## Computed distance to the site's neighbours, substitution energy and change in volume per atom for point defects in crystals that contain silver

Using PET-OMAD-S in UPET, we calculated the distance to the site's neighbours, substitution energy and change in volume per atom of 9 point defects in crystals that contain silver, and the results are collected in the table below.

```json
[
  {"crystal": "Na3In2Ag", "crystal structure": "Fd-3m", "defect": "Au-doped, cell of 24 atoms", "mean distance to neighbours (Å)": 2.902, "substitution energy (eV)": -0.55, "change in volume (%)": -0.58},
  {"crystal": "Ag2GeS3", "crystal structure": "Cmc2_1", "defect": "Se-doped, cell of 48 atoms", "mean distance to neighbours (Å)": 2.318, "substitution energy (eV)": 0.21, "change in volume (%)": 0.56},
  {"crystal": "Ag", "crystal structure": "P6_3/mmc", "defect": "Mg-doped, cell of 48 atoms", "mean distance to neighbours (Å)": 2.869, "substitution energy (eV)": -0.66, "change in volume (%)": 0.15},
  {"crystal": "Al4Ag3", "crystal structure": "I4/mmm", "defect": "Cd-doped, cell of 35 atoms", "mean distance to neighbours (Å)": 2.877, "substitution energy (eV)": 0.34, "change in volume (%)": 0.93},
  {"crystal": "BeAg2SiS4", "crystal structure": "I-4", "defect": "In-doped, cell of 40 atoms", "mean distance to neighbours (Å)": 2.435, "substitution energy (eV)": 0.97, "change in volume (%)": 2.13},
  {"crystal": "K2Ag8Te3Se3", "crystal structure": "Pmm2", "defect": "Ba-doped, cell of 32 atoms", "mean distance to neighbours (Å)": 3.882, "substitution energy (eV)": -2.11, "change in volume (%)": -0.33},
  {"crystal": "Ta2Ag2Te3S3", "crystal structure": "Amm2", "defect": "Zn-doped, cell of 30 atoms", "mean distance to neighbours (Å)": 2.410, "substitution energy (eV)": -0.26, "change in volume (%)": -0.59},
  {"crystal": "Mg2GaAgS4", "crystal structure": "Pmn2_1", "defect": "Au-doped, cell of 32 atoms", "mean distance to neighbours (Å)": 2.491, "substitution energy (eV)": 0.60, "change in volume (%)": -0.25},
  {"crystal": "CuAg5Sn2", "crystal structure": "Pm", "defect": "In-doped, cell of 32 atoms", "mean distance to neighbours (Å)": 2.905, "substitution energy (eV)": -0.07, "change in volume (%)": -0.30}
]
```

For change in volume per atom, In-doped BeAg2SiS4 sits at the upper end of the table with 2.13 % and Zn-doped Ta2Ag2Te3S3 at the lower end with -0.59 %. Where the change in volume per atom is larger, the substitution energy is usually higher as well. The trend is not without exceptions. The change in volume per atom of Se-doped Ag2GeS3 is larger than that of Au-doped Mg2GaAgS4, 0.56 % compared with -0.25 %, but the substitution energy of Se-doped Ag2GeS3 is lower: 0.21 eV against 0.60 eV. The same thing happens with Mg-doped Ag and Zn-doped Ta2Ag2Te3S3, whose changes in volume per atom are 0.15 % and -0.59 % respectively. Despite the larger change in volume per atom, Mg-doped Ag ends up with a substitution energy of -0.66 eV, which is lower than the -0.26 eV of Zn-doped Ta2Ag2Te3S3. The defects here are neutral, and their energies refer to atoms exchanged with the pure elements.